### A comparison of gap between filled and empty levels and maximum atomic spin moment in point defects in crystals that contain lanthanum

This table reports calculated gap between filled and empty levels and maximum atomic spin moment for 9 point defects in crystals that contain lanthanum. All values come from PBEsol calculations performed in SIESTA 5.4.2. The calculations were performed on structures that had been relaxed with PBE beforehand.

<table>
<tr><th>crystal</th><th>crystal structure</th><th>defect</th><th>gap between filled and empty levels (eV)</th><th>max. spin moment of an atom (μB)</th></tr>
<tr><td>LaNbO4</td><td>I4_1/a</td><td>Ba-doped, cell of 24 atoms</td><td>0.00</td><td>0.09</td></tr>
<tr><td>LaYO3</td><td>Cm</td><td>H interstitial, cell of 31 atoms</td><td>0.11</td><td>0.14</td></tr>
<tr><td>BaLaGaO4</td><td>P2_12_12_1</td><td>Cd-doped, cell of 28 atoms</td><td>0.16</td><td>0.25</td></tr>
<tr><td>Cs3La3Si2I4</td><td>Cc</td><td>Hf-doped, cell of 24 atoms</td><td>0.19</td><td>0.26</td></tr>
<tr><td>LaYAl2O6</td><td>R32</td><td>La vacancy, cell of 39 atoms</td><td>0.00</td><td>0.32</td></tr>
<tr><td>La5YO9</td><td>R3</td><td>P-doped, cell of 30 atoms</td><td>0.00</td><td>0.49</td></tr>
<tr><td>La3AgSiS7</td><td>P6_3</td><td>7.14% P</td><td>0.00</td><td>0.51</td></tr>
<tr><td>La2LuY3O9</td><td>Cm</td><td>Y vacancy (site 2 of 3), cell of 29 atoms</td><td>0.07</td><td>0.63</td></tr>
<tr><td>La2HfWO8</td><td>Pc</td><td>La vacancy (site 1 of 2), cell of 23 atoms</td><td>0.21</td><td>0.67</td></tr>
</table>

No consistent tendency in the gap between filled and empty levels can be read from the maximum atomic spin moment for this set of crystals.